**Calculated work function and density of states near the Fermi level of single layers**

The table below lists the work function and density of states near the Fermi level of 10 single layers, all calculated with r2SCAN in VASP. Note for reference: the atomic positions and cells were relaxed with PBE before these calculations were run.

| crystal | work function (eV) | DOS within 0.2 eV of the Fermi level (states/eV per atom) |
|---|---|---|
| ReWS4 | 4.445 | 0.515 |
| TiReS4 | 5.938 | 0.258 |
| Zr2HfPtTe8 | 4.837 | 0.248 |
| YCBr | 4.555 | 0.259 |
| FeS | 4.941 | 0.446 |
| V2SnS6 | 6.209 | 0.581 |
| VPt2Te6 | 5.099 | 0.333 |
| TaWTe4 | 4.985 | 0.586 |
| ZrNbWS6 | 6.078 | 0.433 |
| LaCBr | 4.686 | 0.333 |

Across the table, the density of states near the Fermi level does not follow the work function in any clear way.